## Crystals that contain magnesium: calculated band gaps

The table lists the band gaps of 20 crystals that contain magnesium, calculated with PBE0@PBE in GPAW 26.7.0. The crystal structures were relaxed beforehand with a different method, PBEsol. Unlike the other columns, the mean atomic mass comes directly from the formula, not from the calculations.

| crystal | structure | mean atomic mass (u) | band gap (eV) |
|---|---|---|---|
| MgWH2O5 | P-1 | 32 | 7.25 |
| K2MgCl2F2 | I4/mmm | 30 | 7.15 |
| MgMoH2O5 | P-1 | 22 | 6.64 |
| RbMg2TlF6 | P4/mmm | 45 | 6.62 |
| NaMgBO3 | C2/c | 18 | 6.38 |
| MgGeO3 | C2/m | 29 | 5.46 |
| Mg2SnO4 | Pbam | 33 | 5.31 |
| MgSnO3 | R-3 | 38 | 5.12 |
| MgGeN2 | Pna2_1 | 31 | 4.77 |
| Mg2ZnCdS4 | P3m1 | 44 | 3.76 |
| MgZn5O6 | R3 | 37 | 3.72 |
| MgH2 | Pnma | 9 | 3.52 |
| MgCd2S3 | P3m1 | 58 | 3.28 |
| Mg2ZnCdO4 | P3m1 | 36 | 3.15 |
| MgAs2O6 | Cmmm | 30 | 2.68 |
| MgZnCd2O4 | Amm2 | 47 | 2.57 |
| MgSiSe3 | R-3 | 58 | 2.17 |
| MgZnSe2 | R-3m | 62 | 1.85 |
| Mg2Ag4Ge2Te5S3 | P1 | 85 | 1.80 |
| SrMg2Bi2 | P-3m1 | 111 | 1.74 |

As a tendency, mean atomic mass and band gap move in opposite directions across these crystals. Compare RbMg2TlF6 and MgAs2O6: the mean atomic mass is 45 u for RbMg2TlF6 and 30 u for MgAs2O6, yet the band gap of RbMg2TlF6, 6.62 eV, is larger than that of MgAs2O6, 2.68 eV. Another counterexample is found in MgWH2O5 and MgH2. With 32 u, MgWH2O5 has a higher mean atomic mass than MgH2 with 9 u, while its band gap (7.25 eV) is larger than that of MgH2 (3.52 eV). The mean band gap is 5.80 eV among the 3 crystals that contain hydrogen and 3.97 eV among the others. Of all entries, MgWH2O5 has the largest band gap, 7.25 eV, and SrMg2Bi2 the smallest, 1.74 eV.